The table below lists the minimum direct gap, volume per atom, density and formation energy of 14 crystals that contain antimony. All values were calculated with r2SCAN+D3(BJ) in VASP.

```
crystal,minimum direct gap (eV),volume per atom (Å³),density (g/cm³),formation energy (eV/atom)
LiSbS2 (R-3m),1.185,19.80,4.043,-0.8196
Sb2S3 (Pnma),1.589,24.47,4.610,-0.3763
GaAlSb2 (Cm),0.761,28.78,4.907,-0.1981
In2SbI (P6_3mc),1.125,40.37,4.918,-0.2336
Sb2AsS2 (C2/m),0.551,24.36,5.216,-0.2604
LiSbSe2 (R-3m),0.856,22.47,5.295,-0.7336
LiSbTe2 (R-3m),0.994,27.75,5.742,-0.5196
ScSb3Te2Se4 (Cm),1.001,28.15,5.788,-0.6492
Sb4Te4SeS (P2/m),0.220,30.32,6.071,-0.2037
SbAs3Te4Se2 (Pm),0.467,27.58,6.110,-0.0755
Sc2BiSbTe6 (Pm),0.984,31.61,6.232,-0.8083
BiSb3Te3Se3 (Cm),0.249,30.40,6.522,-0.2335
Bi3SbTeSe3S2 (Cm),0.525,28.53,6.852,-0.3866
Bi3SbTe5S (Cm),0.478,33.09,7.120,-0.2490
```

It can be seen that density and minimum direct gap mostly run in opposite directions: the crystals with a higher density usually have a smaller minimum direct gap. The trend does not hold everywhere. Compared with GaAlSb2, ScSb3Te2Se4 has a higher density (5.788 g/cm³ against 4.907 g/cm³), but its minimum direct gap is larger (1.001 eV against 0.761 eV).